This table gives calculated values of longitudinal speed of sound and mean nearest-neighbour distance for 8 crystals of two elements. The calculations were done with PBE in VASP.

| crystal | longitudinal speed of sound (km/s) | mean nearest-neighbour distance (Å) |
|---|---|---|
| SiC2 (P3m1) | 12.5 | 1.70 |
| Si9Sn (I-4) | 7.4 | 2.39 |
| MnCo3 (Pmmm) | 6.1 | 2.47 |
| InN (zinc blende) | 5.3 | 2.19 |
| InP (rock salt) | 4.6 | 2.77 |
| GaAs (rock salt) | 4.1 | 2.70 |
| InPt2 (cubic Laves) | 3.5 | 2.85 |
| PbS (NiAs type) | 3.5 | 3.01 |

As a rule, crystals with a higher longitudinal speed of sound have a smaller mean nearest-neighbour distance, though there are exceptions. Not every pair follows this. The mean nearest-neighbour distance of Si9Sn (2.39 Å) is larger than that of InN (2.19 Å), even though Si9Sn has a higher longitudinal speed of sound, 7.4 km/s against 5.3 km/s.